### Calculated lattice parameter a, formation energy and maximum atomic spin moment of crystals of space group I422 that contain fluorine

For 9 crystals of space group I422 that contain fluorine, this entry gives lattice parameter a, formation energy and maximum atomic spin moment as obtained from PBE+U calculations in VASP 6.6.1. The mean atomic mass is not a calculated result. It follows from the chemical formula.

| crystal | a (Å) | formation energy (eV/atom) | max. spin moment of an atom (μB) | mean atomic mass (u) |
|---|---|---|---|---|
| CaCr2F8 | 5.130 | −3.153 | 2.96 | 26.9 |
| CdFe2F8 | 5.182 | −2.424 | 4.41 | 34.2 |
| MgMn2F8 | 5.264 | −2.957 | 3.85 | 26.0 |
| CdNi2F8 | 5.266 | −1.956 | 1.15 | 34.7 |
| NaNi2BiF8 | 5.442 | −2.541 | 1.84 | 41.8 |
| SrLiMn2F8 | 5.462 | −3.171 | 4.32 | 29.7 |
| BaMn2F8 | 5.563 | −3.147 | 3.84 | 36.3 |
| KLuCo2F8 | 5.742 | −3.138 | 2.79 | 40.3 |
| YTlNi2F8 | 5.951 | −2.859 | 1.84 | 46.9 |

The lattice parameter a and the mean atomic mass mostly rise together in this table. SrLiMn2F8 runs against this tendency: its lattice parameter a of 5.462 Å is larger than that of CdNi2F8 (5.266 Å), yet its mean atomic mass, 29.7 u, is lower than the 34.7 u of CdNi2F8. YTlNi2F8 shows the largest lattice parameter a in the table (5.951 Å), while CaCr2F8 shows the smallest (5.130 Å). Close in lattice parameter a at 5.442 Å and 5.462 Å, NaNi2BiF8 and SrLiMn2F8 stand well apart in mean atomic mass, at 41.8 u and 29.7 u.